# A comparison of maximum zone-centre phonon frequency without LO shift, volume per atom and Fermi velocity across crystals of the CsCl type

The maximum zone-centre phonon frequency without LO shift, volume per atom and Fermi velocity of 14 crystals of the CsCl type are given in the table below. None of these values is measured: each was calculated with PBEsol in Quantum ESPRESSO.

```
crystal	max. phonon at Γ, no LO shift (cm⁻¹)	volume per atom (Å³)	mean Fermi velocity (×10⁵ m/s)
YCd	130.24	25.00	3.053
InSb	86.11	25.91	11.270
ZnPd	201.52	13.68	6.627
MgCu	246.43	14.96	11.621
MnPd	210.26	14.48	6.122
YCu	149.37	19.94	5.887
HfSb	134.99	21.50	4.588
HfPb	118.71	22.62	3.405
YIr	148.62	19.38	4.674
BaCd	89.39	35.77	6.283
TlHg	63.28	26.26	11.647
LaBe	307.09	22.39	4.878
CoB	370.10	7.40	2.995
ScAu	151.50	18.86	5.215
```

Broadly speaking, the maximum zone-centre phonon frequency without LO shift falls as the volume per atom rises, though there are some exceptions. LaBe goes against this. Its volume per atom is larger than that of ScAu (22.39 Å³ against 18.86 Å³), yet its maximum zone-centre phonon frequency without LO shift is higher (307.09 cm⁻¹ against 151.50 cm⁻¹). Another case that does not fit is MgCu against ZnPd. Although MgCu has the larger volume per atom, at 14.96 Å³ rather than 13.68 Å³, its maximum zone-centre phonon frequency without LO shift of 246.43 cm⁻¹ is higher than the 201.52 cm⁻¹ calculated for ZnPd.